**Table of change in volume per atom, distance to the site's neighbours and gap between filled and empty levels for germanium-doped crystals that contain silicon**

This table holds change in volume per atom, distance to the site's neighbours and gap between filled and empty levels for 14 germanium-doped crystals that contain silicon, each obtained from r2SCAN calculations run in VASP.

```
crystal,crystal structure,defect,change in volume (%),mean distance to neighbours (Å),gap between filled and empty levels (eV)
ZrTiPt2Si2,Pmn2_1,"Ge-doped, cell of 24 atoms",0.68,2.6604,0.000
CoSi,P2_13,"Ge-doped, cell of 32 atoms",0.82,2.5490,0.000
WMoSi4,P2,"Ge-doped, cell of 36 atoms",0.54,2.6469,0.031
FeSi,P2_13,"Ge-doped, cell of 32 atoms",0.84,2.5637,0.306
Mg2Si,antifluorite,"Ge-doped, cell of 24 atoms",0.14,2.7459,0.374
ZnSiAs2,I-42d,"Ge-doped, cell of 32 atoms",0.62,2.4321,1.279
CdSiP2,I-42d,"Ge-doped, cell of 32 atoms",0.70,2.3272,1.614
Si5SnC6,Cm,"Ge-doped, cell of 36 atoms",0.74,2.0018,2.367
Na2CdSiO4,C222_1,"Ge-doped, cell of 32 atoms",1.50,1.7636,2.891
SrSiO3,cubic perovskite,"Ge-doped, cell of 40 atoms",1.52,1.8989,3.021
SiC2N4,Pn-3m,"Ge-doped, cell of 56 atoms",-2.99,1.6216,3.052
ScNbSi2O8,I-4m2,"Ge-doped, cell of 36 atoms",1.41,1.7272,3.307
Li2SiO3,Cmc2_1,"Ge-doped, cell of 36 atoms",1.41,1.7605,5.536
SiO2,C2/c,"Ge-doped, cell of 36 atoms",0.44,1.7305,6.011
```

- The gap between filled and empty levels and the distance to the site's neighbours tend to move in opposite directions across the table.
- Counterexample: Ge-doped Mg2Si, gap between filled and empty levels 0.374 eV, distance to the site's neighbours 2.7459 Å, against Ge-doped CoSi, gap between filled and empty levels 0.000 eV, distance to the site's neighbours 2.5490 Å. The gap between filled and empty levels is larger for Ge-doped Mg2Si, the distance to the site's neighbours larger.
- Another case is Ge-doped Li2SiO3 against Ge-doped SiC2N4. The gap between filled and empty levels is 5.536 eV for Ge-doped Li2SiO3 and 3.052 eV for Ge-doped SiC2N4, so Ge-doped Li2SiO3 has the larger gap between filled and empty levels. Its distance to the site's neighbours, however, is larger, at 1.7605 Å compared with 1.6216 Å for Ge-doped SiC2N4.
- The 5 crystals that contain oxygen have a mean gap between filled and empty levels of 4.153 eV, the others one of 1.003 eV.